### Table of surface energy and band gap for films with (11-20) faces

This table collects the surface energy and band gap of 10 films with (11-20) faces. The values come from PBEsol calculations carried out in Quantum ESPRESSO 7.5.

| crystal | crystal structure | film | surface energy (J/m²) | band gap (eV) |
|---|---|---|---|---|
| IrMo(11-20) | WC type | 6.9 Å | 3.47 | 0.000 |
| HfTiN2(11-20) | P-6m2 | 9.1 Å | 2.92 | 0.000 |
| TiAs(11-20) | NiAs type | 7.2 Å | 1.52 | 0.000 |
| YZnPO(11-20) | R-3m | 9.6 Å | 1.07 | 1.191 |
| InAg2Au(11-20) | P3m1 | 4.5 Å | 0.89 | 0.000 |
| Pb2SeS(11-20) | P3m1 | 6.3 Å | 0.50 | 0.455 |
| S(11-20) | Pm-3m | 16.0 Å | 0.37 | 0.000 |
| Cd4HgSe4S(11-20) | R3m | 8.6 Å | 0.30 | 1.152 |
| RbLi4La(11-20) | P6/mmm | 7.8 Å | 0.29 | 0.000 |
| Ba2N(11-20) | R-3m | 11.8 Å | 0.28 | 0.000 |

No clear relation between surface energy and band gap is apparent in this table. Of all entries, IrMo(11-20) has the highest surface energy, at 3.47 J/m². Ba2N(11-20) has the lowest, at 0.28 J/m². The 3 crystals that contain sulfur have a mean surface energy of 0.39 J/m², against 1.49 J/m² for the others.